Crystals of space group R3m: minimum direct gaps

Here we compare 7 crystals of space group R3m. We calculate their minimum direct gaps with r2SCAN+SOC, using the unnamed code. Before these calculations, we relax the crystal structures with PBEsol. The formula gives the mean atomic mass directly, independent of the calculations.

\begin{tabular}{lrr}
\hline
crystal & minimum direct gap (eV) & mean atomic mass (u) \\
\hline
ZnCdSe2 & 1.13 & 83.93 \\
Mg2Zn2CdS5 & 2.34 & 45.21 \\
GeSnTeSe & 0.24 & 99.48 \\
Al2BiSb & 0.42 & 96.18 \\
Al2Ga3N5 & 2.80 & 33.32 \\
ZnCdTe2 & 1.03 & 108.25 \\
Ga3In2N5 & 0.53 & 50.88 \\
\hline
\end{tabular}

The minimum direct gap is largest for Al2Ga3N5 and smallest for GeSnTeSe: 2.80 eV against 0.24 eV. On the whole, the crystals with the larger minimum direct gap have the lower mean atomic mass. The tendency fails for ZnCdTe2 against Al2BiSb: the minimum direct gap of ZnCdTe2 is larger (1.03 eV versus 0.42 eV), and still its mean atomic mass is higher (108.25 u versus 96.18 u).